The table lists the density of states near the Fermi level and work function of 13 films with (010) faces. All values were calculated with LDA in GPAW 26.7.0. The structures come from an earlier relaxation with PBEsol.

```
crystal,crystal structure,film,DOS within 0.2 eV of the Fermi level (states/eV per atom),work function (eV)
Pt3TeSe4S(010),Cm,7.6 Å,0.52,5.22
SiC(010),Cm,7.4 Å,0.36,5.15
PdPtGe2(010),Pmn2_1,17.2 Å,0.39,4.93
Ti5Al12Co5Pt8(010),–,"10 Å, Pt at the surface",0.74,4.89
TiNbSi4(010),Amm2,7.0 Å,0.50,4.79
Ti5Al2Ge8(010),–,"11 Å, Al at the surface",0.70,4.59
TiNi(010),–,"10 Å, Ni at the surface",1.01,4.53
TiTaAl4(010),Amm2,7.8 Å,0.52,4.50
Si3Ge3PbC(010),Cm,7.7 Å,0.27,4.00
Sc2Pt3Si2(010),–,"13 Å, Sc at the surface",0.42,3.91
Ti3MoCN(010),Imm2,8.4 Å,0.85,3.91
TiSi(010),–,"8 Å, Ti at the surface",0.87,3.83
CaSn(010),Cmcm,11.5 Å,0.47,2.76
```

There is no obvious link between the work function and the density of states near the Fermi level here. Ti5Al2Ge8(010) and TiNi(010) have nearly the same work function (4.59 eV and 4.53 eV) but clearly different density of states near the Fermi level (0.70 states/eV per atom and 1.01 states/eV per atom).